The table lists the formation energy, mean nearest-neighbour distance and density of 13 crystals that contain copper, calculated with PET-OMat-S in UPET. Mean atomic masses are taken from the formulas, while all other values are calculated.

```
crystal	formation energy (eV/atom)	mean nearest-neighbour distance (Å)	mean atomic mass (u)	density (g/cm³)
Zn4CuRe3 (Im-3m)	0.449	2.63	110.5	13.09
Nb2CuIr (Pmm2)	-0.217	2.76	110.4	11.61
In3Cu4Sn (Pmm2)	0.024	2.63	89.7	8.16
CdCu2PbTeS3 (Cm)	-0.270	2.42	83.8	5.64
FeNiCu5Pt (Amm2)	-0.006	2.55	78.4	10.58
InNi3Cu3Sn (Pmm2)	0.259	2.45	75.0	8.08
TiTlCuN2 (P-4m2)	-0.322	2.20	68.8	6.80
AlCuSe2 (I-42d)	-0.625	2.43	62.1	4.65
YCuS2 (P-4m2)	-1.210	2.43	54.1	3.86
Al4CuRh (Cmmm)	-0.368	2.53	45.7	4.56
MnCu2SiS4 (Pmn2_1)	-0.523	2.22	42.3	3.78
Li2CuGe (F-43m)	-0.341	2.58	37.5	4.72
Na2CuP (Cmcm)	-0.389	2.60	35.1	2.94
```

The density ranges from 2.94 g/cm³ for Na2CuP to 13.09 g/cm³ for Zn4CuRe3. In this table, density and mean atomic mass tend to rise together.

Against this tendency, Li2CuGe combines a higher density than YCuS2 (4.72 g/cm³ against 3.86 g/cm³) with a mean atomic mass that is lower (37.5 u against 54.1 u). The atoms of YCuS2 take up more room than those of Li2CuGe, with 23.30 Å³ against 13.20 Å³ per atom. That is why it is less dense despite its heavier atoms, since density is mean atomic mass over volume per atom.